The density and volume per atom of 17 crystals that contain oxygen were obtained from PBE calculations run in VASP 6.6.1, and the results are tabulated here. The column of mean atomic mass was derived from the formulas alone.

```
crystal    structure  density (g/cm³)  volume per atom (Å³)  mean atomic mass (u)
SiO2        P4_12_12              2.2                 15.25                    20
CaAl4O          Cmmm              2.5                 17.96                    27
Na3LaO3         Imm2              3.5                 17.40                    37
SnO3            Pmmm              5.0                 13.91                    42
CdSn5O        P4/mmm              5.1                 33.57                   103
Zn4SeO3        P-43m              5.5                 14.63                    49
Li4TaO        P6/mmm              5.7                 10.88                    37
ZnSb2O        P6/mmm              6.0                 22.66                    81
BiO5            I222              6.2                 12.99                    48
Ge2Bi2O        P-3m1              6.3                 30.56                   116
Cu3O2          Pm-3m              6.4                 11.58                    45
La2O          P4/mmm              7.0                 23.22                    98
Cd2SnO3         P4mm              7.2                 15.15                    65
Hf3NbO          R-3m              8.8                 24.42                   129
TaBiO           P3m1             11.3                 19.90                   135
OsO      zinc blende             13.7                 12.50                   103
Ta4O           Pm-3m             15.5                 15.82                   148
```

- Where the mean atomic mass was higher, the density was usually higher too.
- The tendency did not hold for CdSn5O and Cu3O2. CdSn5O had a mean atomic mass of 103 u and a density of 5.1 g/cm³, while Cu3O2 had 45 u and 6.4 g/cm³, so the higher mean atomic mass came with the lower density.
- Although its atoms were heavier, CdSn5O was the less dense of the two, because they took up more room (33.57 Å³ per atom against 11.58 Å³ for Cu3O2).
- Averaged over the 3 crystals that contain tantalum, the density was 10.8 g/cm³. For the rest it was 6.1 g/cm³.

As is usual for PBE, the calculated volumes tend to be slightly larger than measured ones, so the densities are slightly low.